## Gap between filled and empty levels and maximum atomic spin moment across point defects in crystals that contain nitrogen

This brief covers 11 point defects in crystals that contain nitrogen. The gap between filled and empty levels and maximum atomic spin moment in the table come from my PW91 calculations in GPAW. The crystal structures were relaxed beforehand with PBEsol.

```
crystal,crystal structure,defect,gap between filled and empty levels (eV),max. spin moment of an atom (μB)
GaInN2,R3m,"Ga vacancy, cell of 27 atoms",0.047,0.218
Ga2InN3,I-4m2,"In vacancy, cell of 29 atoms",0.118,0.221
Al2Ga3InN6,P3m1,"N vacancy (site 4 of 6), cell of 35 atoms",0.000,0.054
Al2BN3,–,"N vacancy, sheet, cell of 23 atoms",0.000,0.070
Si2GeN4,Pm,"C-doped, cell of 28 atoms",0.488,0.241
Y2GaN3,P3m1,"Y vacancy (site 1 of 4), cell of 35 atoms",0.000,0.237
GaAlN2,P3m1,"Al vacancy (site 2 of 2), cell of 31 atoms",0.063,0.246
Si3N4,I-43d,"N vacancy, cell of 27 atoms",0.000,0.101
GaAl3N4,P3m1,"Fe-doped, cell of 32 atoms",0.650,3.654
LiNO3,R-3c,"Co-doped, cell of 40 atoms",0.653,1.915
AlB5N6,R3,"N vacancy (site 1 of 4), cell of 47 atoms",0.284,0.144
```

The maximum atomic spin moment hardly differs between C-doped Si2GeN4 (0.241 μB) and the Y vacancy in Y2GaN3 (0.237 μB), while the gap between filled and empty levels does, at 0.488 eV against 0.000 eV. Crystals with a larger maximum atomic spin moment mostly have a larger gap between filled and empty levels as well, though not in every case. Compare the Y vacancy in Y2GaN3 with the N vacancy in AlB5N6: the Y vacancy in Y2GaN3 has the larger maximum atomic spin moment (0.237 μB versus 0.144 μB), but a gap between filled and empty levels (0.000 eV) that is smaller than that of the N vacancy in AlB5N6 (0.284 eV).